Bismuth-doped crystals: change in volume per atom and substitution energy

The table lists 15 bismuth-doped crystals with their change in volume per atom and substitution energy. I calculated all values with PBEsol in the unnamed plane-wave code.

| crystal | crystal structure | defect | change in volume (%) | substitution energy (eV) |
|---|---|---|---|---|
| CdSnSb2 | R3m | Bi-doped, cell of 28 atoms | 0.88 | 0.51 |
| K2GeSnSb2 | P3m1 | Bi-doped, cell of 48 atoms | 0.72 | 0.57 |
| CdCu2GeTe4 | I-42m | Bi-doped, cell of 32 atoms | 0.36 | 0.98 |
| SnPbTe2 | R-3m | Bi-doped, cell of 28 atoms | −0.37 | 1.15 |
| Si2GeSn | P3m1 | Bi-doped, cell of 36 atoms | 1.75 | 1.19 |
| GeNi2O4 | spinel | Bi-doped, cell of 28 atoms | 6.58 | 1.25 |
| Si | Ia-3 | Bi-doped, cell of 64 atoms | 1.01 | 1.26 |
| Si5Ge3 | R3m | Bi-doped, cell of 32 atoms | 1.98 | 1.46 |
| SiGe | Cm | Bi-doped, −1% biaxial strain in the (10-10) plane, cell of 54 atoms | 0.89 | 1.52 |
| MgGeN2 | Pna2_1 | Bi-doped, cell of 32 atoms | 3.98 | 4.10 |
| VO2 | P4_2/mnm | Bi-doped, cell of 24 atoms | 7.06 | 4.79 |
| Ti2AlN | P6_3/mmc | Bi-doped, cell of 32 atoms | 4.00 | 5.23 |
| TiSi2 | Fddd | Bi-doped, cell of 36 atoms | 3.96 | 5.85 |
| HfTi3O8 | Cm | Bi-doped, cell of 36 atoms | 3.96 | 7.18 |
| TiO2 | I4_1/amd | Bi-doped, cell of 30 atoms | 5.00 | 7.67 |

- I find the largest change in volume per atom for Bi-doped VO2 (7.06 %) and the smallest for Bi-doped SnPbTe2 (−0.37 %).
- I see a tendency for a larger change in volume per atom to go with a higher substitution energy. It is not without exceptions.
- I note an exception in Bi-doped GeNi2O4 and Bi-doped TiSi2. The change in volume per atom is 6.58 % for Bi-doped GeNi2O4 and 3.96 % for Bi-doped TiSi2, and the substitution energy is 1.25 eV and 5.85 eV, so the substitution energy of Bi-doped GeNi2O4 is lower.
- The tendency also fails for Bi-doped CdSnSb2 and Bi-doped SnPbTe2. I get 0.88 % and −0.37 % for the change in volume per atom, so Bi-doped CdSnSb2 has the larger change in volume per atom, but I get 0.51 eV and 1.15 eV for the substitution energy, so its substitution energy is lower.
- With changes in volume per atom of 3.98 % and 3.96 %, Bi-doped MgGeN2 and Bi-doped HfTi3O8 are almost alike. Their substitution energies, 4.10 eV and 7.18 eV, are not.

The defects carry no charge, and atoms are exchanged with the pure elements in the energies given.